### Calculation record: density of states near the Fermi level, volume per atom and density of crystals that contain carbon

For 9 crystals that contain carbon, the density of states near the Fermi level, volume per atom and density were calculated with mBEEF, using VASP, and are listed below.

| crystal | structure | DOS within 0.2 eV of the Fermi level (states/eV per atom) | volume per atom (Å³) | density (g/cm³) |
|---|---|---|---|---|
| Mg2Sc6C | Fm-3m | 0.988 | 22.07 | 2.762 |
| Zr2C | R-3m | 0.528 | 17.17 | 6.268 |
| Zr2VC3 | P-3m1 | 0.377 | 11.51 | 6.477 |
| Nb2C | Pnnm | 0.417 | 13.73 | 7.977 |
| Nb4MoC2N3 | P-6m2 | 0.338 | 10.71 | 8.277 |
| MoC | WC type | 0.198 | 10.20 | 8.791 |
| Mo2C | CdI2 type | 0.450 | 12.29 | 9.183 |
| TaC | zinc blende | 0.328 | 13.73 | 11.666 |
| W2C | Pnnm | 0.476 | 12.16 | 17.290 |

The volume per atom is largest for Mg2Sc6C, at 22.07 Å³, and smallest for MoC, at 10.20 Å³. In most cases, a larger volume per atom goes with a higher density of states near the Fermi level.

Compared with W2C, TaC has a larger volume per atom (13.73 Å³ against 12.16 Å³) but a density of states near the Fermi level that is lower (0.328 states/eV per atom against 0.476 states/eV per atom). This pair runs against the tendency. Splitting the table gives 3 crystals that contain molybdenum, with a mean volume per atom of 11.07 Å³. The other crystals average 15.06 Å³.